Aluminium vacancies in crystals that contain oxygen: gap between filled and empty levels, defect formation energy and maximum atomic spin moment

The table lists the gap between filled and empty levels, defect formation energy and maximum atomic spin moment of 11 aluminium vacancies in crystals that contain oxygen. All values were calculated with r2SCAN in VASP 6.6.1.

| crystal | crystal structure | defect | gap between filled and empty levels (eV) | defect formation energy (eV) | max. spin moment of an atom (μB) |
|---|---|---|---|---|---|
| Al2SiO5 | P-1 | Al vacancy (site 3 of 4), cell of 31 atoms | 0.000 | 13.793 | 0.459 |
| AlGa2InO6 | R3 | Al vacancy, cell of 39 atoms | 0.063 | 13.473 | 0.525 |
| ScAl2InO6 | R3 | Al vacancy (site 2 of 2), cell of 39 atoms | 0.141 | 13.015 | 0.500 |
| Na3LiAl4O8 | C2 | Al vacancy (site 1 of 3), cell of 31 atoms | 0.195 | 12.966 | 0.620 |
| Al4GeO8 | C2/m | Al vacancy (4-fold site), cell of 25 atoms | 0.594 | 12.769 | 0.680 |
| Al2GaInO6 | R3 | Al vacancy (site 2 of 2), cell of 39 atoms | 0.218 | 12.736 | 0.497 |
| ScAlO3 | R32 | Al vacancy, cell of 39 atoms | 0.167 | 12.648 | 0.591 |
| Na7Al3O8 | P-1 | Al vacancy (site 1 of 3), cell of 35 atoms | 0.330 | 12.312 | 0.732 |
| ZnAl3GaCdO8 | R3m | Al vacancy, cell of 27 atoms | 0.000 | 12.128 | 0.525 |
| Al2O3 | R-3 | Al vacancy (site 3 of 3), cell of 39 atoms | 0.354 | 11.802 | 0.576 |
| Al2CO | P-6m2 | Al vacancy (next to 3 C and 2 O), cell of 31 atoms | 0.000 | 5.999 | 0.153 |

Crystals with a larger gap between filled and empty levels tend to have a larger maximum atomic spin moment as well. Not every crystal fits. The Al vacancy in Al2GaInO6 has the larger gap between filled and empty levels (0.218 eV, against 0.063 eV for the Al vacancy in AlGa2InO6) but the smaller maximum atomic spin moment (0.497 μB, against 0.525 μB). Each defect is neutral, and its energy assumes that atoms are exchanged with the pure elements.